**Calculated maximum shift of a host atom, outward shift of the neighbours and defect formation energy for point defects in crystals that contain aluminium**

The table below lists the maximum shift of a host atom, outward shift of the neighbours and defect formation energy of 14 point defects in crystals that contain aluminium, which I calculated with r2SCAN in VASP.

| crystal | crystal structure | defect | max. shift of a host atom (Å) | mean outward shift of neighbours (Å) | defect formation energy (eV) |
|---|---|---|---|---|---|
| AlN | wurtzite | Al vacancy, cell of 35 atoms | 0.19 | 0.2 | 9.6 |
| TiAl6W | C2/m | Ti-on-Al antisite (next to 8 Al, 1 Ti and 3 W), cell of 24 atoms | 0.04 | 0.0 | 0.9 |
| AlGa2InO6 | R3 | In-on-Al antisite, cell of 40 atoms | 0.23 | 0.2 | 4.3 |
| Al2In2P3N | P3m1 | In vacancy (next to 3 N and 1 P), cell of 31 atoms | 0.40 | 0.2 | 4.6 |
| Al2O3 | C2/m | O vacancy (site 3 of 3), cell of 29 atoms | 0.20 | -0.1 | 7.2 |
| CaAl2 | cubic Laves | Al-on-Ca antisite, cell of 24 atoms | 0.11 | 0.0 | 0.9 |
| Al4NiRhRu2 | Pmm2 | Ni-on-Al antisite (next to 6 Al, 2 Rh and 6 Ru), cell of 32 atoms | 0.04 | 0.0 | 2.3 |
| Sc4AlN5 | C2/m | N vacancy (next to 1 Al and 5 Sc), cell of 29 atoms | 0.14 | 0.1 | 3.9 |
| LuScAlInO6 | R3 | In-on-Al antisite, cell of 40 atoms | 0.23 | 0.2 | 4.0 |
| Al3GaSb3As | R3m | Al-on-As antisite, cell of 32 atoms | 0.09 | 0.1 | 3.1 |
| ScAlO3 | R32 | Sc-on-Al antisite, cell of 40 atoms | 0.17 | 0.1 | -1.2 |
| AlGaInSb3 | P3m1 | Al-on-Ga antisite, cell of 24 atoms | 0.01 | 0.0 | -0.1 |
| TiAl3 | Cmmm | Al vacancy (next to 10 Al and 2 Ti), cell of 35 atoms | 0.15 | 0.0 | 0.3 |
| TiNbAl5Cu | P4/mmm | Nb-on-Ti antisite, cell of 32 atoms | 0.04 | 0.0 | 0.0 |

On the whole, the maximum shift of a host atom is larger where the defect formation energy is higher. I note the Ni-on-Al antisite in Al4NiRhRu2 against the Sc-on-Al antisite in ScAlO3 as an exception: the defect formation energy is 2.3 eV vs. -1.2 eV, so the defect formation energy of the Ni-on-Al antisite in Al4NiRhRu2 is higher, while its maximum shift of a host atom, 0.04 Å, is smaller than the 0.17 Å I get for the Sc-on-Al antisite in ScAlO3. The Al-on-As antisite in Al3GaSb3As and the Al vacancy in TiAl3 also go against the trend: the Al-on-As antisite in Al3GaSb3As has the higher defect formation energy (3.1 eV against 0.3 eV), yet its maximum shift of a host atom is smaller, 0.09 Å against 0.15 Å for the Al vacancy in TiAl3. The defect formation energy ranges from -1.2 eV for the Sc-on-Al antisite in ScAlO3 to 9.6 eV for the Al vacancy in AlN.